For 9 point defects in crystals that contain titanium, the density of states near the Fermi level, change in volume per atom and distance to the site's neighbours were computed with LDA in VASP 6.6.1, and the results appear in the table.

| crystal | crystal structure | defect | DOS within 0.4 eV of the Fermi level (states/eV per atom) | change in volume (%) | mean distance to neighbours (Å) |
|---|---|---|---|---|---|
| TiSi | Pnma | 6.25% Bi | 0.42 | 2.99 | 2.71 |
| TiVSi2 | Pmmm | 25% W | 0.65 | 1.99 | 2.71 |
| TiCo2 | cubic Laves | 12.5% Sc | 1.31 | 1.07 | 2.76 |
| TiN | rock salt | Mo-doped, cell of 32 atoms | 0.40 | 0.41 | 2.13 |
| LaTi3Si4 | Pm | 25% Sb | 0.62 | 6.90 | 2.86 |
| Ti3NbN4 | R-3m | Hf-doped, cell of 32 atoms | 0.39 | 0.57 | 2.17 |
| TiWN | Cm | 16.7% Zr | 0.41 | 2.43 | 2.17 |
| Ti3CN2 | P2_1/m | 12.5% B | 0.31 | 1.39 | 2.14 |
| TiPdPt2Si4 | Pm | 6.25% Sb | 0.52 | 2.12 | 2.70 |

Crystals with a higher density of states near the Fermi level mostly had a larger distance to the site's neighbours as well. One exception was TiVSi2 with 25% W compared with LaTi3Si4 with 25% Sb. Its density of states near the Fermi level was higher, at 0.65 states/eV per atom versus 0.62 states/eV per atom, but its distance to the site's neighbours, at 2.71 Å, was smaller than the 2.86 Å of LaTi3Si4 with 25% Sb.

No crystal in the table exceeded the density of states near the Fermi level of TiCo2 with 12.5% Sc, which came to 1.31 states/eV per atom, and none fell below the 0.31 states/eV per atom of Ti3CN2 with 12.5% B. Among the 4 crystals that contain nitrogen, the density of states near the Fermi level averaged 0.38 states/eV per atom, against 0.70 states/eV per atom among the rest.